Distance to the site's neighbours, change in volume per atom and substitution energy for a set of silicon-doped crystals

The table below lists the distance to the site's neighbours, change in volume per atom and substitution energy of 8 silicon-doped crystals, calculated with PBE in GPAW.

```
crystal     crystal structure                      defect  mean distance to neighbours (Å)  change in volume (%)  substitution energy (eV)
RbGa3                   I-4m2  Si-doped, cell of 24 atoms                            2.542                   0.2                      0.71
GaAlAs2                Pmn2_1  Si-doped, cell of 32 atoms                            2.436                   0.2                      1.73
Na2LiGaAs2               Cmce  Si-doped, cell of 24 atoms                            2.616                   0.1                      1.95
AlCuGe2P4                 I-4  Si-doped, cell of 32 atoms                            2.292                  -0.3                      1.34
Ge                      Pm-3m  Si-doped, cell of 32 atoms                            2.609                  -0.5                      0.41
Ge2Sn                    P3m1  Si-doped, cell of 24 atoms                            2.617                  -0.6                      0.21
GeSn                     P3m1  Si-doped, cell of 24 atoms                            2.544                  -0.7                      0.26
V3Al                    Pm-3n  Si-doped, cell of 32 atoms                            2.623                  -0.8                     -1.27
```

In most cases, the crystal with the higher substitution energy also has the larger change in volume per atom. An example that does not fit is Si-doped Na2LiGaAs2, whose substitution energy (1.95 eV) is higher than that of Si-doped RbGa3 (0.71 eV), although its change in volume per atom (0.1 %) is smaller than that of Si-doped RbGa3 (0.2 %). The 3 crystals that contain gallium have a mean change in volume per atom of 0.2 %, the others one of -0.6 %.

Only neutral defects are considered, and any atom added or removed is exchanged with its pure element.